**Calculated outward shift of the neighbours and maximum shift of a host atom for point defects in crystals that contain arsenic**

For 9 point defects in crystals that contain arsenic we now have outward shift of the neighbours and maximum shift of a host atom, calculated at the PET-OMat-S level in UPET 0.3.1. They are all in the table.

```
crystal      crystal structure                                                                      defect  mean outward shift of neighbours (Å)  max. shift of a host atom (Å)
Mg2SiSnAs4                  C2  Si-on-Sn antisite, −3% biaxial strain in the (110) plane, cell of 32 atoms                                -0.233                           0.26
AlGa4Sb3As2                R3m                                  Ga vacancy (site 1 of 4), cell of 29 atoms                                -0.146                           0.43
AlInAsP                    R3m                  Al-on-P antisite (next to 1 Al and 3 In), cell of 32 atoms                                 0.114                           0.22
In4SbAs3                 P-43m                                                As vacancy, cell of 31 atoms                                -0.315                           0.56
Al5GaAs6                  Pmm2                                  As vacancy (site 2 of 4), cell of 23 atoms                                -0.199                           0.35
GaInAs2                   P3m1                                         As-on-In antisite, cell of 36 atoms                                -0.020                           0.07
Al4As3P                   Pmm2                                                 P vacancy, cell of 31 atoms                                -0.108                           0.21
AlGaAsP                   Pmm2                                         Ga-on-As antisite, cell of 32 atoms                                 0.030                           0.12
In2SbAs                    R3m                           As-on-Sb antisite (site 2 of 2), cell of 32 atoms                                -0.123                           0.13
```

Maximum shift of a host atom and outward shift of the neighbours tend to move in opposite directions here: where the maximum shift of a host atom is larger, the outward shift of the neighbours is mostly smaller. Compare the Ga vacancy in AlGa4Sb3As2 with the Si-on-Sn antisite in Mg2SiSnAs4: maximum shift of a host atom is 0.43 Å and 0.26 Å, outward shift of the neighbours is -0.146 Å and -0.233 Å. So the Ga vacancy in AlGa4Sb3As2 has the larger maximum shift of a host atom but the larger outward shift of the neighbours. Mean outward shift of the neighbours: 0.012 Å for the 3 crystals that contain phosphorus, -0.173 Å for all others. The Al-on-P antisite in AlInAsP comes out with the largest outward shift of the neighbours, 0.114 Å. The smallest outward shift of the neighbours belongs to the As vacancy in In4SbAs3, at -0.315 Å.